### Computed substitution energy and density of states near the Fermi level of boron-doped crystals that contain carbon

Here we turn to 13 boron-doped crystals that contain carbon. Their substitution energy and density of states near the Fermi level, as listed in the table, come from calculations with PBEsol performed in VASP.

| crystal | crystal structure | defect | substitution energy (eV) | DOS within 0.4 eV of the Fermi level (states/eV per atom) |
|---|---|---|---|---|
| Si9C | R3m | B-doped, cell of 40 atoms | -1.02 | 0.10 |
| SnGeSiC | R3m | B-doped, cell of 28 atoms | -0.81 | 0.10 |
| Si3GeC | Cm | B-doped, cell of 30 atoms | -0.73 | 0.09 |
| Hf2Ta2NbC5 | C2/m | B-doped, cell of 30 atoms | 0.20 | 0.28 |
| Hf3Al2WC2 | P3m1 | B-doped, cell of 32 atoms | 0.23 | 0.35 |
| TiTaC2 | R-3m | B-doped, cell of 28 atoms | 0.50 | 0.29 |
| TaWCN | Pmm2 | B-doped, cell of 32 atoms | 0.81 | 0.17 |
| Hf2HC | R-3m | B-doped, cell of 28 atoms | 0.97 | 0.45 |
| Ti4CN3 | R-3m | B-doped, cell of 32 atoms | 1.02 | 0.36 |
| ZrHfC2 | R-3m | B-doped, cell of 28 atoms | 1.14 | 0.18 |
| Nb5C2N3 | P-6m2 | B-doped, cell of 40 atoms | 1.37 | 0.46 |
| W2Si3C5 | R3m | B-doped, cell of 40 atoms | 1.41 | 0.26 |
| Ti8CN3 | P-4m2 | B-doped, cell of 24 atoms | 3.97 | 0.63 |

At the upper end of the density of states near the Fermi level values stands B-doped Ti8CN3 with 0.63 states/eV per atom. The lower end is held by B-doped Si3GeC, with 0.09 states/eV per atom. Where the density of states near the Fermi level is higher, the substitution energy is usually higher too. The tendency is not without exceptions. Thus B-doped Hf3Al2WC2 has a higher density of states near the Fermi level than B-doped ZrHfC2 (0.35 states/eV per atom against 0.18 states/eV per atom), yet its substitution energy is lower: 0.23 eV compared with 1.14 eV. Averaged over the 4 crystals that contain silicon, the density of states near the Fermi level is 0.14 states/eV per atom, whereas the others average 0.35 states/eV per atom. Defect energies in this section are for neutral defects, with atoms exchanged with the pure elements.